**Table of net spin moment per atom and band gap on the k-point mesh for crystals that contain manganese**

For 13 crystals that contain manganese, net spin moment per atom and band gap on the k-point mesh were computed at the PBE+U level with VASP, as listed below. A gap below 0.1 eV counts as zero.

| crystal | structure | net moment per atom (μB) | gap on the k-point mesh (eV) |
|---|---|---|---|
| Mn3FeSiO7 | P6_3 | 1.583 | 0.00 |
| Ca2MnCr3O9 | P2_1/m | 0.733 | 0.00 |
| Nb2MnO7 | Cm | 0.089 | 0.00 |
| MnNiW2O8 | C2/m | 0.583 | 2.95 |
| Mg2VMn2O8 | Pmn2_1 | 0.538 | 1.26 |
| MnCrSnO4 | P2_12_12_1 | 0.000 | 0.13 |
| MnCoAg2F7 | Imma | 0.636 | 0.34 |
| CaMnNiO4 | Pmmn | 0.000 | 0.46 |
| MnFe7Bi4O18 | P1 | 0.033 | 1.33 |
| Li3Mn2AgF12 | P-3 | 0.333 | 1.14 |
| Rb2Mn3O7 | P-42_1m | 0.750 | 0.73 |
| Na2Mn3AsO8 | R-3m | 0.000 | 0.43 |
| CaMnF5 | C2/c | 0.000 | 2.16 |

In this set, net spin moment per atom shows no clear dependence on band gap on the k-point mesh.

Calculations of this kind do not show whether all of these crystals can be made. Some of them exist only on paper.